What follows is a table of band gaps for 6 crystals with the wurtzite structure, computed with rev-vdW-DF2 in VASP 6.6.1. Before these calculations, the structures were relaxed with PBEsol, which is a different method from the one used for the values here. The mean atomic mass is not a result of the calculations. It follows directly from the formula.

```
crystal  band gap (eV)  mean atomic mass (u)
ZnTe               1.3                 96.49
GeSn               0.0                 95.67
ZnSe               1.3                 72.18
ZnS                2.2                 48.72
AlN                4.2                 20.49
BN                 5.2                 12.41
```

BN has the largest band gap in the table, at 5.2 eV. The smallest band gap belongs to GeSn, at 0.0 eV. The mean atomic mass and the band gap mostly move in opposite directions here, with a higher mean atomic mass usually meaning a smaller band gap. Compare ZnTe with GeSn: the mean atomic mass is 96.49 u for ZnTe and 95.67 u for GeSn, so ZnTe has the higher mean atomic mass. Even so, its band gap of 1.3 eV is larger than the 0.0 eV of GeSn.